In the table, 17 crystals of space group P-4m2 appear with their minimum optical phonon frequency and elastic constant C44. Each value was calculated with GFN1-xTB in tblite 0.8.0.

| crystal | min. optical phonon at Γ (cm⁻¹) | C44 (GPa) |
|---|---|---|
| Al4As3P | 54.73 | 40 |
| GeSnC14 | 189.36 | 264 |
| Si3Sn | 73.18 | 38 |
| In6AsP5 | 31.49 | 29 |
| AlIn5P6 | 43.18 | 35 |
| AlInP2 | 67.50 | 37 |
| HfTi3S8 | 41.57 | 14 |
| Al6AsP5 | 65.65 | 47 |
| VSi5C6 | 121.51 | 103 |
| Al4AsP3 | 74.77 | 46 |
| SiGeSn2 | 19.30 | 19 |
| B2AsN | 310.70 | 185 |
| Ge3C | 78.18 | 50 |
| B2AsP | 218.73 | 155 |
| Be4Te3Se | 94.33 | 76 |
| GaAlAs2 | 57.05 | 37 |
| Si5Sn3 | 22.92 | 34 |

The table showed a tendency for the elastic constant C44 to be higher in crystals whose minimum optical phonon frequency was higher. For AlInP2 compared with Al4As3P, the tendency was reversed. The minimum optical phonon frequency was 67.50 cm⁻¹ against 54.73 cm⁻¹, while the elastic constant C44 was 37 GPa against 40 GPa, so AlInP2 had the higher minimum optical phonon frequency and still the lower elastic constant C44. The comparison of Si3Sn and Al6AsP5 gave a further exception. For Si3Sn the minimum optical phonon frequency came out higher, at 73.18 cm⁻¹ against 65.65 cm⁻¹, and the elastic constant C44 came out lower, at 38 GPa against 47 GPa. For the 3 entries that contain carbon, the mean elastic constant C44 came to 139 GPa, whereas the other entries gave 57 GPa.